**Comparing formation energy, density and lattice parameter a across crystals with the half-Heusler structure**

In this section we compare 6 crystals with the half-Heusler structure. With SevenNet-l3i5 in SevenNet 0.13.0, we calculate their formation energy, density and lattice parameter a, which the table lists. Unlike the other columns, the mean atomic mass is not a calculated result but follows from the formula.

```
crystal	mean atomic mass (u)	formation energy (eV/atom)	density (g/cm³)	a (Å)
SrHF	35.88	-2.2582	3.6	5.8136
AlCoCu	49.82	0.0946	5.8	5.5424
NiPdSi	64.40	-0.1711	7.5	5.5629
NiIrSi	93.00	0.0020	11.2	5.4976
PtSiPb	143.46	-0.0707	10.9	6.4034
NdPdBi	153.21	-0.9466	9.4	6.8669
```

The lattice parameter a and the formation energy mostly move in opposite directions: a larger lattice parameter a usually comes with a lower formation energy. AlCoCu does not follow this trend. Its lattice parameter a is larger than that of NiIrSi (5.5424 Å against 5.4976 Å), but its formation energy is higher (0.0946 eV/atom against 0.0020 eV/atom). The largest lattice parameter a we find is that of NdPdBi, 6.8669 Å, and the smallest lattice parameter a is that of NiIrSi, 5.4976 Å.